For 7 crystals of space group Pmmn, the density and shear modulus were calculated with EAM in LAMMPS and are given in the table. Mean atomic mass comes from the formula alone, not from the calculations.

```json
[
  {"crystal": "TiAgPd2", "density (g/cm³)": 9.4, "mean atomic mass (u)": 92.1, "shear modulus (GPa)": 35.82},
  {"crystal": "Co3Ag", "density (g/cm³)": 9.2, "mean atomic mass (u)": 71.2, "shear modulus (GPa)": 44.46},
  {"crystal": "NiPd", "density (g/cm³)": 10.4, "mean atomic mass (u)": 82.6, "shear modulus (GPa)": 43.73},
  {"crystal": "Al5Cu", "density (g/cm³)": 3.7, "mean atomic mass (u)": 33.1, "shear modulus (GPa)": 39.23},
  {"crystal": "AuPd3Pt", "density (g/cm³)": 15.6, "mean atomic mass (u)": 142.3, "shear modulus (GPa)": 47.48},
  {"crystal": "CoCu", "density (g/cm³)": 8.9, "mean atomic mass (u)": 61.2, "shear modulus (GPa)": 60.69},
  {"crystal": "CuAg", "density (g/cm³)": 9.5, "mean atomic mass (u)": 85.7, "shear modulus (GPa)": 28.28}
]
```

Of all entries, CoCu has the highest shear modulus, at 60.69 GPa, and CuAg the lowest, at 28.28 GPa. Here shear modulus and mean atomic mass vary without a clear connection. Averaged over the 3 crystals that contain silver, the shear modulus is 36.19 GPa. For the remaining crystals it is 47.78 GPa.